# Crystals of space group R3m that contain phosphorus, calculated elastic constant C33, bulk modulus, Young's modulus and elastic constant C11

Logged here are 12 crystals of space group R3m that contain phosphorus with their elastic constant C33, bulk modulus, Young's modulus and elastic constant C11, computed at the PET-OMat-S level using UPET 0.3.1.

| crystal | C33 (GPa) | bulk modulus (GPa) | Young's modulus (GPa) | C11 (GPa) |
|---|---|---|---|---|
| Al3In2As3P2 | 126.9 | 63.21 | 87.6 | 114 |
| Al2In3AsP4 | 128.1 | 63.96 | 87.0 | 115 |
| B4AsPN2 | 532.0 | 193.05 | 342.8 | 339 |
| Al3B2P5 | 243.7 | 99.70 | 148.9 | 171 |
| GaAlP2 | 161.5 | 78.38 | 121.1 | 152 |
| Li2Zn2AsP | 132.8 | 58.98 | 116.6 | 126 |
| AlB4P4N | 379.7 | 154.56 | 314.5 | 358 |
| AlBP2 | 272.5 | 104.32 | 169.5 | 181 |
| Al3GaInP5 | 155.6 | 75.55 | 109.7 | 140 |
| AlGa6P4N3 | 222.3 | 92.95 | 138.8 | 163 |
| AlIn4P2N3 | 187.9 | 87.56 | 85.2 | 120 |
| AlIn6As2P5 | 113.4 | 57.48 | 77.6 | 103 |

Of the crystals listed, B4AsPN2 has the highest bulk modulus, at 193.05 GPa, whilst AlIn6As2P5 has the lowest, at 57.48 GPa. By and large, the bulk modulus rises with the elastic constant C33. Crystals whose elastic constant C33 is higher tend to have a bulk modulus that is higher. It does not hold for Li2Zn2AsP against Al3In2As3P2: elastic constant C33 132.8 GPa against 126.9 GPa, but bulk modulus 58.98 GPa against 63.21 GPa, so the bulk modulus of Li2Zn2AsP is lower. Mean bulk modulus: 137.91 GPa for the 4 crystals that contain boron, 72.26 GPa for all the others.